**Calculated mean nearest-neighbour distance and density of crystals of space group I4/mmm**

For this report I calculated the mean nearest-neighbour distance and density of 17 crystals of space group I4/mmm with MACE-MPA-0+D3(BJ), using MACE, and the results are collected in the table. I added the mean atomic mass for comparison. It is taken from the formula and is not an output of the calculations.

```
crystal        mean nearest-neighbour distance (Å)  mean atomic mass (u)  density (g/cm³)
KCuO                                          2.12                 39.55             3.37
SrO2                                          1.86                 39.87             4.60
SnBr4                                         2.61                 87.67             4.60
K2HgO2                                        2.26                 62.16             4.76
Sr4Sb2O                                       2.82                 87.14             4.86
Mg3Zn2Se5                                     2.68                 59.85             5.14
GaO                                           2.01                 42.86             5.25
LiAgO                                         1.98                 43.60             5.48
InO                                           2.21                 65.41             5.84
MgZn4O5                                       2.13                 36.58             6.16
Ba3Sn2O7                                      2.25                 63.45             6.71
HfTi2O6                                       2.10                 41.14             7.02
BaLi2Ta2O7                                    2.06                 52.09             7.03
HgBr                                          2.60                140.25             7.37
Ba4Hf2TiSnO12                                 2.21                 63.24             7.45
Zr2HfO6                                       2.21                 50.77             7.61
Lu2MgO4                                       1.98                 62.61             9.25
```

The mean nearest-neighbour distance ranges from 1.86 Å for SrO2 to 2.82 Å for Sr4Sb2O. When I compared the mean nearest-neighbour distance with the mean atomic mass, a larger mean nearest-neighbour distance was most of the time linked to a higher mean atomic mass. I noticed at least one case that does not fit. With 2.13 Å, the mean nearest-neighbour distance of MgZn4O5 is larger than the 1.98 Å of Lu2MgO4, but the mean atomic mass of MgZn4O5 is lower, at 36.58 u against 62.61 u. A similar mean nearest-neighbour distance does not mean a similar mean atomic mass here. SnBr4 and HgBr have mean nearest-neighbour distances of 2.61 Å and 2.60 Å, but mean atomic masses of 87.67 u and 140.25 u.